Below are calculated values for 6 crystals that contain sulfur. The table gives the volume per atom, formation energy and density, computed with PBEsol in GPAW. The formula alone gives the mean atomic mass. No calculation was needed for it.

| crystal | structure | volume per atom (Å³) | formation energy (eV/atom) | density (g/cm³) | mean atomic mass (u) |
|---|---|---|---|---|---|
| Cd3HgTeS3 | Cm | 26.915 | -0.4600 | 5.87 | 95 |
| Ge2SeS | R-3m | 20.175 | -0.2707 | 5.27 | 64 |
| MgPbSeS | Pmm2 | 29.939 | -0.7498 | 4.75 | 86 |
| Rb2B2SeS5 | P2_1 | 23.426 | -0.7382 | 3.06 | 43 |
| Ga2In6Te6SeS | P1 | 26.443 | -0.2958 | 6.69 | 107 |
| Ni3Pb2S2 | R-3m | 17.140 | -0.3805 | 9.06 | 94 |

As a tendency, the mean atomic mass is higher in crystals whose density is higher. Ge2SeS and MgPbSeS go against this. Ge2SeS has a higher density (5.27 g/cm³ against 4.75 g/cm³), yet its mean atomic mass is lower (64 u against 86 u). MgPbSeS is less dense than Ge2SeS, although its atoms are heavier. They take up more room. The volume per atom is 29.939 Å³ for MgPbSeS and 20.175 Å³ for Ge2SeS. Of all crystals in the table, Ni3Pb2S2 has the highest density and Rb2B2SeS5 the lowest.